The table below lists the ionisation energy, band gap and surface energy of 9 films with (11-20) faces that contain sulfur, which we calculate with PBEsol in VASP.

```
crystal            crystal structure   film  ionisation energy (eV)  band gap (eV)  surface energy (J/m²)
Cd2TeS(11-20)                   P3m1  8.7 Å                   5.578          1.557                  0.210
Zn3Te2S(11-20)                  P3m1  8.3 Å                   5.397          1.814                  0.261
MnHgSeS(11-20)                  P3m1  8.3 Å                   4.889          0.246                  0.303
Cd5TeS4(11-20)                   R3m  8.4 Å                   5.661          1.415                  0.322
Pb5Te2Se2S(11-20)                R3m  8.8 Å                   4.766          0.976                  0.341
Cd5TeSeS3(11-20)                 R3m  6.4 Å                   5.636          1.575                  0.357
Zn3HgS4(11-20)                  P3m1  5.8 Å                   6.068          2.142                  0.379
Ge4SnTe4S(11-20)                 R3m  6.3 Å                   4.713          0.406                  0.439
Zn3BeSeS3(11-20)                 R3m  5.6 Å                   6.023          2.165                  0.475
```

In most cases, a higher ionisation energy goes together with a larger band gap. The tendency does not hold for Cd5TeS4(11-20) and Zn3Te2S(11-20). With 5.661 eV against 5.397 eV, Cd5TeS4(11-20) has the higher ionisation energy, yet its band gap (1.415 eV) is smaller than that of Zn3Te2S(11-20) (1.814 eV).